### Crystals of four elements: calculated volume per atom and density

Calculations with MACE-MPA-0 in MACE 0.3.16 were carried out for 11 crystals of four elements, and the resulting volume per atom and density are collected below. Mean atomic masses are given for reference and were obtained from the formulae, not from the calculations.

```
crystal,mean atomic mass (u),volume per atom (Å³),density (g/cm³)
Cs4CdAsP (R3m),107,47.6,3.7
SnPb4Te2Se3 (R3m),144,31.7,7.5
InNiAuSn (P3m1),122,20.4,10.0
Hf2TaNbSi4 (Pmmm),93,16.7,9.2
Al2CoPtMo12 (Fm-3),91,15.3,9.9
Ba3CdSn4O12 (Pmm2),60,14.2,6.9
TiAlCuIr (F-43m),83,14.2,9.7
MgMnGe2N4 (Cm),35,13.5,4.3
LiAlPb2O6 (P-31m),54,11.9,7.6
YAuH2O4 (Pm),44,11.1,6.6
LiAl10CuO16 (P2/m),21,9.3,3.8
```

For Cs4CdAsP, a volume per atom of 47.6 Å³ is obtained, the largest in the table. The smallest, 9.3 Å³, is obtained for LiAl10CuO16. The mean atomic mass and the volume per atom tend to rise together, with a higher mean atomic mass usually accompanied by a larger volume per atom. The tendency does not hold for SnPb4Te2Se3 compared with Cs4CdAsP. With mean atomic mass values of 144 u and 107 u, their volumes per atom are 31.7 Å³ and 47.6 Å³, so the volume per atom of SnPb4Te2Se3 is smaller. A mean volume per atom of 11.6 Å³ is obtained for the 4 crystals that contain oxygen, compared with 22.8 Å³ for the rest.